Here are 10 crystals that contain copper. The columns show Young's modulus, formation energy and bulk modulus. These are calculated values. The method is LDA, and the program is CP2K 2026.2.

```json
[
  {"crystal": "LaNi2Cu3 (Cmmm)", "Young's modulus (GPa)": 152.8, "formation energy (eV/atom)": -0.1948, "bulk modulus (GPa)": 144.3},
  {"crystal": "CuAgHgSiTe4 (I-4)", "Young's modulus (GPa)": 52.5, "formation energy (eV/atom)": -0.0593, "bulk modulus (GPa)": 56.2},
  {"crystal": "Cu2C (antifluorite)", "Young's modulus (GPa)": 203.7, "formation energy (eV/atom)": 0.9364, "bulk modulus (GPa)": 219.6},
  {"crystal": "Cu2HgSiTe4 (Ama2)", "Young's modulus (GPa)": 61.9, "formation energy (eV/atom)": -0.0463, "bulk modulus (GPa)": 59.3},
  {"crystal": "Al3Cu (P4/mmm)", "Young's modulus (GPa)": 137.3, "formation energy (eV/atom)": -0.1113, "bulk modulus (GPa)": 101.0},
  {"crystal": "InCuSeS (Cc)", "Young's modulus (GPa)": 71.1, "formation energy (eV/atom)": -0.5232, "bulk modulus (GPa)": 74.8},
  {"crystal": "CuInS2 (P-4m2)", "Young's modulus (GPa)": 75.6, "formation energy (eV/atom)": -0.6260, "bulk modulus (GPa)": 82.6},
  {"crystal": "CuO (rock salt)", "Young's modulus (GPa)": 139.7, "formation energy (eV/atom)": -0.6545, "bulk modulus (GPa)": 224.9},
  {"crystal": "ZnInCuSe3 (Cm)", "Young's modulus (GPa)": 69.9, "formation energy (eV/atom)": -0.4958, "bulk modulus (GPa)": 68.7},
  {"crystal": "Cu3Ag3Sn2 (Pmm2)", "Young's modulus (GPa)": 84.1, "formation energy (eV/atom)": 0.0696, "bulk modulus (GPa)": 118.3}
]
```

There is no clear trend between the formation energy and the bulk modulus. High and low values are mixed. Cu2C has the highest formation energy in the table, at 0.9364 eV/atom. CuO has the lowest, at -0.6545 eV/atom. Consider the crystals that contain indium. There are 3 of them. On average their formation energy is -0.5483 eV/atom, against -0.0086 eV/atom for the others.